# Calculated lattice parameter b, minimum optical phonon frequency and band gap of crystals of space group Pnnm

The table lists lattice parameter b, minimum optical phonon frequency and band gap for 16 crystals of space group Pnnm, calculated with r2SCAN in VASP.

| crystal | b (Å) | min. optical phonon at Γ (cm⁻¹) | band gap (eV) |
|---|---|---|---|
| FeP2 | 5.630 | 222 | 0.655 |
| RuP2 | 5.899 | 198 | 0.631 |
| PtO2 | 4.546 | 176 | 0.776 |
| OsP2 | 5.911 | 158 | 0.909 |
| FeSe2 | 5.759 | 152 | 0.759 |
| OsAs2 | 6.210 | 137 | 0.802 |
| RuAs2 | 6.205 | 134 | 0.586 |
| NiAs2 | 5.770 | 125 | 0.000 |
| FeTe2 | 6.242 | 116 | 0.397 |
| OsSb2 | 6.722 | 99 | 0.489 |
| RuSb2 | 6.714 | 93 | 0.151 |
| NiSb2 | 6.311 | 87 | 0.000 |
| MgCl2 | 6.041 | 59 | 5.771 |
| CaCl2 | 6.494 | 47 | 6.063 |
| SrCl2 | 6.654 | 45 | 6.066 |
| CaBr2 | 6.934 | 35 | 5.190 |

The highest minimum optical phonon frequency belongs to FeP2 (222 cm⁻¹), the lowest to CaBr2 (35 cm⁻¹). As lattice parameter b rises, minimum optical phonon frequency mostly falls. FeTe2 and MgCl2 break the pattern. The lattice parameter b of FeTe2 is larger (6.242 Å against 6.041 Å), but its minimum optical phonon frequency is higher (116 cm⁻¹ against 59 cm⁻¹). Another exception: OsSb2 has a larger lattice parameter b than CaCl2 (6.722 Å against 6.494 Å) and still a higher minimum optical phonon frequency (99 cm⁻¹ against 47 cm⁻¹).